The formation energy, maximum zone-centre phonon frequency without LO shift and mean nearest-neighbour distance below were calculated for 8 crystals of space group R-3m with MACE-MPA-0, using MACE.

| crystal | formation energy (eV/atom) | max. phonon at Γ, no LO shift (cm⁻¹) | mean nearest-neighbour distance (Å) |
|---|---|---|---|
| In2CN | 0.9001 | 440.52 | 2.374 |
| W4C3 | 0.1463 | 506.37 | 2.135 |
| ThAl2C | 0.0857 | 1013.33 | 2.120 |
| Cu2ICl | -0.1392 | 152.88 | 2.696 |
| NbCrN2 | -0.6736 | 480.77 | 2.096 |
| Zn2Sn3O5 | -1.0446 | 410.18 | 2.350 |
| Mg2SeS | -1.3231 | 324.38 | 2.664 |
| Mg3ZnGe2O8 | -2.2761 | 695.41 | 1.893 |

- On the whole, the maximum zone-centre phonon frequency without LO shift is lower where the mean nearest-neighbour distance is larger.
- In2CN and Zn2Sn3O5 are an exception. With 2.374 Å against 2.350 Å, In2CN has the larger mean nearest-neighbour distance, yet its maximum zone-centre phonon frequency without LO shift of 440.52 cm⁻¹ is higher than the 410.18 cm⁻¹ of Zn2Sn3O5.
- The mean nearest-neighbour distance of ThAl2C and of NbCrN2 is almost equal, 2.120 Å and 2.096 Å, yet the maximum zone-centre phonon frequency without LO shift differs clearly, 1013.33 cm⁻¹ against 480.77 cm⁻¹.
- The maximum zone-centre phonon frequency without LO shift averages 653.41 cm⁻¹ among the 3 crystals that contain carbon and 412.72 cm⁻¹ among the rest.